## Progress table: maximum shift of a host atom and outward shift of the neighbours of aluminium vacancies in crystals that contain arsenic

The table below lists the maximum shift of a host atom and outward shift of the neighbours I have calculated so far for 16 aluminium vacancies in crystals that contain arsenic, using GFN1-xTB in tblite.

\begin{tabular}{lrrrr}
\hline
crystal & crystal structure & defect & max. shift of a host atom (Å) & mean outward shift of neighbours (Å) \\
\hline
Al2GaAs2P & P3m1 & Al vacancy (next to 1 As and 3 P), cell of 23 atoms & 0.18 & -0.06 \\
Al4Ga2As3P3 & Pm & Al vacancy (site 2 of 4), cell of 23 atoms & 0.14 & -0.07 \\
AlGa2As3 & Cm & Al vacancy (site 1 of 2), cell of 23 atoms & 0.11 & -0.08 \\
AlGa3As3P & Amm2 & Al vacancy, cell of 31 atoms & 0.09 & -0.09 \\
Ga3AlAs4 & Cm & Al vacancy, +1\% biaxial strain in the (001) plane, cell of 31 atoms & 0.10 & -0.09 \\
Al2Ga3SbAs4 & R3m & Al vacancy (next to 4 As), cell of 29 atoms & 0.29 & -0.10 \\
Al3AsP2 & P3m1 & Al vacancy (next to 3 As and 1 P), cell of 23 atoms & 0.12 & -0.11 \\
Al3Ga2As5 & R3m & Al vacancy (site 2 of 3), cell of 29 atoms & 0.17 & -0.12 \\
Al3Ga4As7 & Cm & Al vacancy (site 1 of 3), cell of 27 atoms & 0.19 & -0.14 \\
Al3GaAsP3 & Cm & Al vacancy (next to 2 As and 2 P), −1\% biaxial strain in the (001) plane, cell of 31 atoms & 0.27 & -0.16 \\
Al3As2P & P3m1 & Al vacancy (next to 4 As), cell of 23 atoms & 0.21 & -0.17 \\
GaAl3As4 & Cm & Al vacancy (site 3 of 3), cell of 31 atoms & 0.19 & -0.18 \\
Al3GaSbAs2P & Amm2 & Al vacancy (next to 2 As, 1 P and 1 Sb), cell of 31 atoms & 0.82 & -0.23 \\
Al5GaAs6 & Pmm2 & Al vacancy (site 1 of 3), cell of 23 atoms & 0.29 & -0.24 \\
AlGa3SbAs3 & Pm & Al vacancy, cell of 31 atoms & 0.85 & -0.26 \\
AlB3As2P2 & R3m & Al vacancy, cell of 31 atoms & 0.45 & -0.35 \\
\hline
\end{tabular}

Of the crystals in the table, the Al vacancy in AlGa3SbAs3 has the largest maximum shift of a host atom (0.85 Å) and the Al vacancy in AlGa3As3P the smallest maximum shift of a host atom (0.09 Å). Broadly, a crystal with a larger outward shift of the neighbours has a smaller maximum shift of a host atom in these results. I note an exception in the Al vacancy in Al2Ga3SbAs4 compared with the Al vacancy in GaAl3As4: its outward shift of the neighbours is larger (−0.10 Å versus −0.18 Å), while its maximum shift of a host atom is larger (0.29 Å versus 0.19 Å).